## Results for films that contain strontium: band gap and electron affinity

We have now completed r2SCAN calculations in VASP for 10 films that contain strontium, and the table below gives the resulting band gap and electron affinity for each of them. We took the crystal structures as relaxed earlier with PBE.

| crystal | crystal structure | film | band gap (eV) | electron affinity (eV) |
|---|---|---|---|---|
| Sr2PdO3(100) | Immm | 3.6 Å | 0.76 | 0.9 |
| SrF2(111) | – | 10 Å, F at the surface | 7.08 | 1.0 |
| SrCa2F6(110) | – | 10 Å, F at the surface | 7.27 | 1.0 |
| SrMg2N2(11-20) | P-3m1 | 7.3 Å | 1.03 | 2.4 |
| SrCuP(11-20) | P6_3/mmc | 6.2 Å | 0.63 | 3.2 |
| SrSb2O6(11-20) | P-31m | 5.4 Å | 2.72 | 4.2 |
| Sr3Mn2O5(001) | – | 13 Å, Mn at the surface | 1.06 | 4.2 |
| Sr3H4Br2(111) | – | 10 Å, Br at the surface | 2.38 | 4.6 |
| Sr3Cd3Ge3Te8Se4(100) | – | 13 Å, Se at the surface | 0.97 | 4.7 |
| SrCdGeTe4(100) | – | 13 Å, Te at the surface | 0.85 | 4.8 |

Among these crystals, SrCa2F6(110) has the largest band gap, at 7.27 eV, while SrCuP(11-20) has the smallest, at 0.63 eV. Knowing the band gap of a crystal in this table tells us little about its electron affinity.